**Calculated values of density of states near the Fermi level, mean nearest-neighbour distance and work function for films with (010) faces**

This table collects our PBEsol results for the density of states near the Fermi level, mean nearest-neighbour distance and work function of 8 films with (010) faces. We run all calculations in Quantum ESPRESSO 7.5.

```
crystal        crystal structure                     film  DOS within 0.2 eV of the Fermi level (states/eV per atom)  mean nearest-neighbour distance (Å)  work function (eV)
SiC(010)                      Cm                    7.2 Å                                                      0.225                                 1.72               4.779
TiMo3N2(010)                Imm2                    6.3 Å                                                      0.664                                 2.03               3.896
ZrHfNbN3(010)               Imm2                    6.7 Å                                                      0.359                                 2.16               2.455
NiPtGe2(010)              Pmc2_1                    6.0 Å                                                      0.622                                 2.39               4.794
TiTaSi4(010)                Amm2                    5.3 Å                                                      0.639                                 2.49               4.679
TiGe2(010)                     –  11 Å, Ge at the surface                                                      0.523                                 2.59               4.619
Nb2W3(010)                  Fmmm                    9.0 Å                                                      0.765                                 2.71               4.694
BaSr(010)                   Cmmm                   13.4 Å                                                      1.188                                 4.08               2.599
```

The mean nearest-neighbour distance is largest for BaSr(010), at 4.08 Å, and smallest for SiC(010), at 1.72 Å. We see density of states near the Fermi level and mean nearest-neighbour distance move together in most rows: a crystal with a higher density of states near the Fermi level usually has a larger mean nearest-neighbour distance. TiMo3N2(010) and TiGe2(010) go against this tendency. The density of states near the Fermi level of TiMo3N2(010) is higher (0.664 states/eV per atom against 0.523 states/eV per atom), yet its mean nearest-neighbour distance is smaller (2.03 Å against 2.59 Å).